Table of mean nearest-neighbour distance and density of states near the Fermi level for sheets that contain tellurium

Listed here are the mean nearest-neighbour distance and density of states near the Fermi level of 14 sheets that contain tellurium, each value calculated with PBE+D3(BJ) in GPAW.

```
crystal                              form  mean nearest-neighbour distance (Å)  DOS within 0.2 eV of the Fermi level (states/eV per atom)
BeSiTeC                          4 layers                                2.020                                                      0.196
WTeC                             2 layers                                2.318                                                      0.464
Pt2TeS                parallel, S over Te                                2.470                                                      0.518
HfPtTe2S2                    single layer                                2.532                                                      0.277
FeTe                             3 layers                                2.557                                                      0.599
PtTeSe               parallel, Te over Te                                2.599                                                      0.224
TiSbTe2Se2                   single layer                                2.662                                                      0.350
WMoTe4                           2 layers                                2.734                                                      0.232
WTe2                             2 layers                                2.742                                                      0.191
HfSnTe2Se2                   single layer                                2.747                                                      0.243
ZrTeSe                           3 layers                                2.747                                                      0.249
TiTe2       parallel, Te over a deeper Te                                2.749                                                      0.469
ZrTe2       parallel, Te over a deeper Te                                2.885                                                      0.320
SrZrTe6                          2 layers                                3.065                                                      0.357
```

The mean nearest-neighbour distance and the density of states near the Fermi level do not appear to be related in any clear way here. A similar mean nearest-neighbour distance does not mean a similar density of states near the Fermi level here: WMoTe4 (2.734 Å) and TiTe2 (2.749 Å) have a density of states near the Fermi level of 0.232 states/eV per atom and 0.469 states/eV per atom. The density of states near the Fermi level ranges from 0.191 states/eV per atom for WTe2 to 0.599 states/eV per atom for FeTe.